# Computed lattice parameter a, bulk modulus, density and minimum optical phonon frequency for crystals with the cubic perovskite structure

For 13 crystals with the cubic perovskite structure, we calculated the lattice parameter a, bulk modulus, density and minimum optical phonon frequency with PBEsol, using VASP 6.6.1, and the results are collected in the table below.

```
crystal	a (Å)	bulk modulus (GPa)	density (g/cm³)	min. optical phonon at Γ (cm⁻¹)
TlPbBr3	5.8227	22.7	5.5	-49.63
KMgCl3	4.9392	35.1	2.3	54.91
YGaRh3	4.5093	140.3	8.5	-120.53
RbCaF3	4.4413	53.6	3.5	52.69
KPtF3	4.3037	83.3	6.1	51.61
SrPbO3	4.2329	120.6	7.5	-111.18
BaCuF3	4.1903	77.8	5.8	-110.93
LaAuO3	4.1027	170.0	9.2	-140.52
NbPbO3	4.0372	195.9	8.8	34.74
TaClF3	4.0346	159.5	6.9	-102.83
LaNbO3	4.0200	204.0	7.2	25.15
MoPbO3	3.9747	208.1	9.3	45.97
AlAgO3	3.9223	158.4	5.0	-328.35
```

- The bulk modulus and the density largely move together, so a higher bulk modulus mostly comes with a higher density.
- The trend does not hold for AlAgO3 and KPtF3. Although the bulk modulus of AlAgO3, 158.4 GPa, is higher than that of KPtF3, 83.3 GPa, its density is lower, at 5.0 g/cm³ against 6.1 g/cm³.
- Averaged over the 6 crystals that contain oxygen, the density is 7.8 g/cm³, compared with 5.5 g/cm³ for the remaining ones.
- The highest density in the table belongs to MoPbO3 (9.3 g/cm³), and the lowest belongs to KMgCl3 (2.3 g/cm³).

A negative entry among the phonon frequencies listed here denotes an imaginary frequency, and its presence shows that the crystal is not stable in the given structure.